The following table summarizes the net spin moment per atom and volume per atom calculated for 12 crystals of four elements, where every calculation used PBE in the unnamed code. These calculations do not establish that all of the crystals can be made. Some of them exist only on paper.

```
crystal              net moment per atom (μB)  volume per atom (Å³)
ZrTi3W4Si8 (Pm)                          0.01                14.944
TiRu2BiO6 (R3)                           0.10                11.986
Ti2Nb3CrN6 (Cm)                          0.15                10.116
TaCo8NiW2 (Pmm2)                         0.20                11.799
Sr2HfRuO6 (I4/m)                         0.20                13.167
Ba2RuSnO6 (Fm-3m)                        0.22                13.946
Fe4NiPtB6 (Amm2)                         0.23                 8.446
Ba3ZrRu2O9 (P-3m1)                       0.27                13.702
Co2Au4Pd3Sb3 (P3m1)                      0.29                20.132
HfTi4Cr2N7 (R3m)                         0.32                 9.704
VMnB2Se6 (R-3)                           0.60                20.210
FeNi4Ir2Ge (P4/mmm)                      0.70                12.413
```

The net spin moment per atom is largest for FeNi4Ir2Ge (0.70 μB) and smallest for ZrTi3W4Si8 (0.01 μB). Comparing the volume per atom with the net spin moment per atom, we find no clear trend in this table. With volumes per atom of 20.132 Å³ and 20.210 Å³, Co2Au4Pd3Sb3 and VMnB2Se6 are nearly alike in this respect, whereas their net spin moments per atom, 0.29 μB and 0.60 μB, are clearly not.